Calculated volume per atom and bulk modulus of crystals that contain lanthanum

This table holds calculated values for 10 crystals that contain lanthanum. It gives their volume per atom and bulk modulus. PBE in VASP 6.6.1 was used. Measured volumes are usually a little smaller than those from PBE. So PBE densities are slightly too low. Calculations like these cannot tell whether every crystal here can be made. Some are known only on paper.

| crystal | structure | volume per atom (Å³) | bulk modulus (GPa) |
|---|---|---|---|
| La3InSi | Pm-3m | 36.997 | 37.2 |
| La4AsN3 | Pm-3m | 21.793 | 94.0 |
| Ba2LaSbO6 | Fm-3m | 16.695 | 118.6 |
| LaTaO4 | Cmmm | 15.043 | 151.7 |
| LiLaSn2O6 | Fm-3m | 13.406 | 153.2 |
| LaHS | P4/nmm | 18.147 | 73.6 |
| LaYAl2O6 | Imm2 | 10.806 | 183.0 |
| LaPb3 | Cu3Au type | 30.804 | 47.4 |
| LiLaTi2O6 | P4/mmm | 11.815 | 178.8 |
| LaTlO3 | cubic perovskite | 15.992 | 125.5 |

Crystals with a larger volume per atom mostly have a lower bulk modulus. Compare La4AsN3 and LaHS. La4AsN3 has a larger volume per atom, 21.793 Å³ against 18.147 Å³. Yet its bulk modulus is higher, 94.0 GPa against 73.6 GPa.